Transverse speed of sound, volume per atom, maximum zone-centre phonon frequency without LO shift and formation energy of crystals of space group P2_1 that contain germanium: calculated values

Listed below are 10 crystals of space group P2_1 that contain germanium with their transverse speed of sound, volume per atom, maximum zone-centre phonon frequency without LO shift and formation energy. These are calculated values, obtained with MACE-MPA-0 in MACE 0.3.16.

| crystal | transverse speed of sound (km/s) | volume per atom (Å³) | max. phonon at Γ, no LO shift (cm⁻¹) | formation energy (eV/atom) |
|---|---|---|---|---|
| Fe2SiGe | 3.708 | 11.72 | 346.68 | -0.2823 |
| MnCoSiGe | 3.610 | 11.90 | 345.58 | -0.3236 |
| Ni4Si3Ge | 3.268 | 12.48 | 365.63 | -0.4573 |
| NiRuGe2 | 2.568 | 13.68 | 249.82 | -0.2656 |
| Ru2SiGe | 3.308 | 13.95 | 409.18 | -0.4663 |
| FePtSiGe | 1.925 | 13.99 | 377.42 | -0.2925 |
| Ge4SnC | 2.073 | 20.31 | 471.53 | 0.3150 |
| SiGe4Sn | 2.660 | 24.60 | 316.41 | 0.0322 |
| SiGeS4 | 2.364 | 25.07 | 454.83 | -0.3946 |
| Ge4SnPb | 1.984 | 27.93 | 220.84 | 0.1009 |

The transverse speed of sound ranges from 1.925 km/s for FePtSiGe to 3.708 km/s for Fe2SiGe. The transverse speed of sound and the volume per atom tend to move in opposite directions: crystals with a higher transverse speed of sound mostly show a smaller volume per atom. This does not hold for SiGeS4 and FePtSiGe. The transverse speed of sound of SiGeS4 is higher, at 2.364 km/s against 1.925 km/s, but its volume per atom is larger, at 25.07 Å³ against 13.99 Å³. Averaged over the 7 crystals that contain silicon, the transverse speed of sound is 2.978 km/s. For the remaining crystals it is 2.208 km/s.